Below are 11 crystals of space group Amm2 that contain oxygen with their mean nearest-neighbour distance, formation energy and minimum direct gap, all computed with SCAN using VASP.

| crystal | mean nearest-neighbour distance (Å) | formation energy (eV/atom) | minimum direct gap (eV) |
|---|---|---|---|
| Ba3PbO4 | 2.5206 | −2.48 | 2.64 |
| Ba3SnO4 | 2.4258 | −2.52 | 2.70 |
| BaSrZr2O6 | 2.2371 | −3.66 | 4.08 |
| KLaZr2O6 | 2.1878 | −3.58 | 4.05 |
| KLaHf2O6 | 2.1786 | −3.66 | 4.29 |
| BaZr2PbO6 | 2.1671 | −3.21 | 4.24 |
| BaCaZr2O6 | 2.1593 | −3.61 | 4.24 |
| BaZr2SnO6 | 2.1340 | −3.18 | 3.85 |
| KNbO3 | 2.0950 | −2.73 | 3.06 |
| KScZr2O6 | 2.0928 | −3.39 | 4.20 |
| KZr2AlO6 | 1.9581 | −3.13 | 3.88 |

The minimum direct gap ranges from 2.64 eV for Ba3PbO4 to 4.29 eV for KLaHf2O6. A higher formation energy generally goes with a smaller minimum direct gap here, though not in every case.

The tendency fails for BaZr2PbO6 compared with BaSrZr2O6. Its formation energy is higher (−3.21 eV/atom against −3.66 eV/atom), but its minimum direct gap is larger (4.24 eV against 4.08 eV). If the table is split, the 7 crystals that contain zirconium come to a mean minimum direct gap of 4.08 eV, the rest to 3.17 eV.